**Computed density and volume per atom for crystals of three elements**

For 14 crystals of three elements I have computed the density and volume per atom with PBE, using CP2K 2026.2. The results are collected in the table below.

```
crystal                    density (g/cm³)  volume per atom (Å³)
K2Ba3Sr3 (R3m)                         2.5                62.710
MgCd7Se8 (P3m1)                        5.0                29.762
CsCoCl3 (P6_3/mmc)                     3.5                28.480
Rb2PtS2 (Immm)                         5.2                27.600
Ga2SeS2 (Cc)                           3.9                23.829
NaTaS3 (cubic perovskite)              4.4                22.466
Y2TeO2 (I4/mmm)                        5.8                19.463
Ta4Al11Rh (C222)                       7.4                15.830
NbVP2 (Imm2)                           5.8                14.793
TaCo2Ag (P4/mmm)                      12.4                13.638
YScN2 (R-3m)                           5.1                13.141
TaNb2C3 (C2/m)                         9.9                11.288
GaAlN2 (P-4m2)                         4.6                11.232
HfMoN2 (P-3m1)                        11.4                11.017
```

There is a tendency, though not a strict one, for the density to decrease as the volume per atom increases. I note an exception in Ta4Al11Rh and GaAlN2. Although Ta4Al11Rh has a larger volume per atom (15.830 Å³) than GaAlN2 (11.232 Å³), its density of 7.4 g/cm³ is higher than the 4.6 g/cm³ found for GaAlN2. Although Ta4Al11Rh has the larger volume per atom, it is the denser of the two because its atoms are heavier on average, with a mean atomic mass of 70.2 u against 31.2 u for GaAlN2. Likewise, MgCd7Se8 has a larger volume per atom than Ga2SeS2, at 29.762 Å³ against 23.829 Å³, while its density of 5.0 g/cm³ is nonetheless higher than the value of 3.9 g/cm³ for Ga2SeS2. Despite the larger volume per atom, MgCd7Se8 is denser than Ga2SeS2. The reason is the mean atomic mass, 90.2 u for MgCd7Se8 and 56.5 u for Ga2SeS2. No crystal in the table exceeds TaCo2Ag in density (12.4 g/cm³), and none falls below K2Ba3Sr3 (2.5 g/cm³). Averaged over the 4 crystals that contain tantalum, the density is 8.5 g/cm³. For the remaining crystals the mean is 5.3 g/cm³.